Table of band gap and mean nearest-neighbour distance for crystals of space group P2_1/c

This entry records band gap and mean nearest-neighbour distance of 12 crystals of space group P2_1/c. The values were calculated with rVV10, using VASP 6.6.1.

| crystal | band gap (eV) | mean nearest-neighbour distance (Å) |
|---|---|---|
| PdSe2 | 0.00 | 2.4832 |
| SiTe2 | 0.32 | 2.5681 |
| As2TeH4C | 1.08 | 1.6282 |
| HC2 | 2.23 | 1.2022 |
| TeH4CN2 | 2.76 | 1.2012 |
| H4C5 | 2.89 | 1.1268 |
| SiS2 | 2.90 | 2.1558 |
| H3CI | 3.09 | 1.3083 |
| H4SeCN2 | 3.33 | 1.1732 |
| H3CBr | 4.03 | 1.2690 |
| H4CSN2 | 4.12 | 1.1523 |
| H4CN2O | 4.42 | 1.1026 |

A tendency showed between band gap and mean nearest-neighbour distance: as one rose, the other mostly fell. H3CBr and H4C5 did not fit the tendency. H3CBr had the larger band gap, 4.03 eV against 2.89 eV, and still the larger mean nearest-neighbour distance, 1.2690 Å against 1.1268 Å. Likewise, SiS2 had a larger band gap than HC2 (2.90 eV against 2.23 eV), while the mean nearest-neighbour distance of SiS2 (2.1558 Å) was larger than that of HC2 (1.2022 Å).